# Calculated ionisation energy and minimum direct gap of sheets that contain iodine

We calculated the ionisation energy and minimum direct gap for 6 sheets that contain iodine with PBE+D3(BJ) in ABINIT. The results are given in the table.

| crystal | form | ionisation energy (eV) | minimum direct gap (eV) |
|---|---|---|---|
| InAgI4 | 3 layers | 5.53 | 0.66 |
| BiSbS2I2 | single layer | 6.19 | 1.87 |
| PbI2 | 4 layers | 6.12 | 2.31 |
| CdI2 | 4 layers | 6.23 | 2.48 |
| CdI2O6 | single layer | 6.39 | 3.39 |
| MgI2 | 2 layers | 6.32 | 3.95 |

The largest minimum direct gap in the table belonged to MgI2, at 3.95 eV, while InAgI4 had the smallest minimum direct gap, at 0.66 eV. On the whole, the ionisation energy was higher where the minimum direct gap was larger. Comparing PbI2 with BiSbS2I2 gave a counterexample. The minimum direct gap of PbI2, 2.31 eV, was larger than that of BiSbS2I2, 1.87 eV, whereas its ionisation energy, 6.12 eV, was lower than the 6.19 eV found for BiSbS2I2.